Crystals of the CsCl type and their maximum atomic spin moment, Fermi velocity and degree of spin polarisation near the Fermi level

The numbers below are calculated, not measured. They give maximum atomic spin moment, Fermi velocity and degree of spin polarisation near the Fermi level for 8 crystals of the CsCl type, from r2SCAN runs in VASP 6.6.1. The structures were relaxed with PBE before these calculations. The mean atomic mass only depends on the formula. It isn't one of the calculated values.

| crystal | max. spin moment of an atom (μB) | mean Fermi velocity (×10⁵ m/s) | degree of spin polarisation (%) | mean atomic mass (u) |
|---|---|---|---|---|
| SmCd | 5.417 | 0.99 | 84.0 | 131.4 |
| CoPd | 2.187 | 4.10 | 77.2 | 82.7 |
| CoPt | 2.200 | 4.57 | 77.2 | 127.0 |
| CoRh | 2.281 | 5.24 | 75.5 | 80.9 |
| CuRh | 1.010 | 4.46 | 65.7 | 83.2 |
| FeRu | 3.118 | 3.23 | 64.3 | 78.5 |
| MnNi | 3.830 | 4.81 | 38.5 | 56.8 |
| CoGe | 0.992 | 7.73 | 27.1 | 65.8 |

Of all these crystals, SmCd has the highest degree of spin polarisation near the Fermi level and CoGe the lowest. The values are 84.0 % and 27.1 %. There is a rough trend. A higher degree of spin polarisation near the Fermi level mostly comes with a higher mean atomic mass. Compare CoPd with CuRh. CoPd has a higher degree of spin polarisation near the Fermi level (77.2 % against 65.7 %). Its mean atomic mass, though, is lower: 82.7 u against 83.2 u.